For 21 point defects in crystals that contain tellurium, the table reports the change in volume per atom and distance to the site's neighbours, computed at the PBEsol level in the unnamed plane-wave code.

```
crystal,crystal structure,defect,change in volume (%),mean distance to neighbours (Å)
Mg2Cd2Te3Se,C2,5.56% Sb,0.0,2.7824
PdPt3TeS3,Pm,8.33% Fe,-1.9,2.4133
Zr5Te4,I4/m,"Cl-doped, cell of 27 atoms",-1.5,2.7751
AlAgTe2,I-42d,"Pb-doped, cell of 32 atoms",3.3,3.0701
MgZn5Te3S3,Pm,"Cu-doped, cell of 24 atoms",-1.4,2.4547
CdCu2SnTe2S2,Fmm2,12.5% Ga,-0.3,2.5037
MnCd3Te4,Pmm2,"Sb-doped, cell of 32 atoms",-0.5,2.7223
Ag2HgGeTe3S,Cm,"P-doped, cell of 32 atoms",-0.1,2.3604
Cd4Te3Se,Pm,"Al-doped, cell of 32 atoms",-0.1,2.5821
Cd2TeSe,P3m1,"Mg-doped, cell of 32 atoms",-0.3,2.7043
Al2TeC,R3m,"Cd-doped, cell of 64 atoms",0.2,2.1551
PdPtTe4,P2/m,"Au-doped, cell of 24 atoms",0.5,2.7956
PbTe,rock salt,"Ca-doped, cell of 32 atoms",-0.2,3.1908
Bi2TeO2,I4/mmm,25% P,9.2,2.5839
PdTe,NiAs type,"Cl-doped, cell of 32 atoms",-0.6,2.8416
GeTe2O6,P2_1/c,4.17% F,2.1,2.2181
CdCu2GeTe4,I-42m,3.12% Bi,0.2,2.6872
Sc2Ge2Te4Se,Cm,"Sn-doped, cell of 36 atoms",1.3,3.0364
Pb5Te3Se2,R-3m,"Li-doped, cell of 30 atoms",-2.1,2.9745
AlCdBiTe,R3m,"Se-doped, cell of 28 atoms",-1.4,2.6298
MgTe,wurtzite,"Mo-doped, cell of 48 atoms",-0.4,2.7506
```

Of the crystals listed, Ca-doped PbTe has the largest distance to the site's neighbours (3.1908 Å) and Cd-doped Al2TeC the smallest (2.1551 Å). Within the present data, the change in volume per atom gives little indication of the distance to the site's neighbours. Of the crystals listed, 4 contain sulfur. Their mean distance to the site's neighbours is 2.4330 Å, against 2.7353 Å for the remainder.